For 16 lithium vacancies, the outward shift of the neighbours and maximum shift of a host atom were computed at the PET-MAD-S 1.6 level in UPET and are listed here.

| crystal | crystal structure | defect | mean outward shift of neighbours (Å) | max. shift of a host atom (Å) |
|---|---|---|---|---|
| LiPt | CsCl type | Li vacancy, cell of 31 atoms | −0.067 | 0.07 |
| Li2Zn | R3m | Li vacancy (site 1 of 2), cell of 26 atoms | −0.045 | 0.12 |
| LiIn2Pt | Heusler | Li vacancy, cell of 31 atoms | −0.083 | 0.08 |
| LiRh | WC type | Li vacancy, cell of 35 atoms | −0.045 | 0.09 |
| LiIn2CuTe4 | I-4 | Li vacancy, +2% biaxial strain in the (001) plane, cell of 31 atoms | −0.162 | 0.16 |
| LiC6 | P6/mmm | Li vacancy, −3% biaxial strain in the (0001) plane, cell of 41 atoms | −0.028 | 0.03 |
| LiIn | CsCl type | Li vacancy, cell of 31 atoms | −0.108 | 0.11 |
| Li2InPd | F-43m | Li vacancy (next to 4 In and 4 Li), cell of 31 atoms | −0.127 | 0.17 |
| Li | R-3m | Li vacancy (site 2 of 2), cell of 47 atoms | −0.026 | 0.05 |
| Li3In | I4/mmm | Li vacancy (site 1 of 2), cell of 31 atoms | −0.045 | 0.10 |
| LiSbTe2 | R-3m | Li vacancy, −1% biaxial strain in the (0001) plane, cell of 27 atoms | 0.045 | 0.12 |
| Li2AlPd | F-43m | Li vacancy (next to 4 Al and 4 Li), cell of 63 atoms | −0.140 | 0.26 |
| KNaLi2Te2 | Pmma | Li vacancy, cell of 23 atoms | 0.053 | 0.23 |
| LiAgIr2O6 | R3 | Li vacancy, cell of 39 atoms | 0.109 | 0.11 |
| LiAg3O2 | Ibam | Li vacancy, cell of 23 atoms | 0.238 | 0.32 |
| LiYS2 | R-3m | Li vacancy, cell of 27 atoms | 0.081 | 0.09 |

No clear trend linked the outward shift of the neighbours to the maximum shift of a host atom in this set of crystals. The 5 crystals that contain indium had a mean outward shift of the neighbours of −0.105 Å, the others one of 0.016 Å. The Li vacancy in LiAg3O2 came out with the largest outward shift of the neighbours, 0.238 Å, while the Li vacancy in LiIn2CuTe4 had the smallest outward shift of the neighbours, −0.162 Å.